**Log entry: volume per atom and density of crystals of space group P-62m that contain bismuth**

I calculated the volume per atom and density of 7 crystals of space group P-62m that contain bismuth with PBE in VASP 6.6.1, and the table below lists the results. The mean atomic mass is not a result of the calculations. It follows from the formula.

| crystal | mean atomic mass (u) | volume per atom (Å³) | density (g/cm³) |
|---|---|---|---|
| LaHf3Bi5 | 191 | 40.8 | 7.78 |
| Ba2NaLiBi2 | 120 | 36.1 | 5.54 |
| BaLiBi | 118 | 34.4 | 5.69 |
| Hf3Bi2S3 | 131 | 24.4 | 8.94 |
| Hf6AgBi2 | 177 | 22.5 | 13.07 |
| Hf12CoAgBi4 | 175 | 22.1 | 13.13 |
| Hf6CoBi2 | 172 | 21.5 | 13.27 |

LaHf3Bi5 has the largest volume per atom in the table (40.8 Å³), and Hf6CoBi2 has the smallest volume per atom (21.5 Å³). Where the volume per atom is larger, the density is usually lower. The rule is not strict. LaHf3Bi5 and Ba2NaLiBi2 do not fit the trend: volume per atom 40.8 Å³ against 36.1 Å³, yet density 7.78 g/cm³ against 5.54 g/cm³, so the density of LaHf3Bi5 is higher. The higher density of LaHf3Bi5 comes from its heavier atoms. The mean atomic mass is 191 u for LaHf3Bi5 and 120 u for Ba2NaLiBi2, which more than makes up for the larger volume per atom of LaHf3Bi5.

PBE usually gives volumes slightly larger than measured, so these densities are likely a bit too low.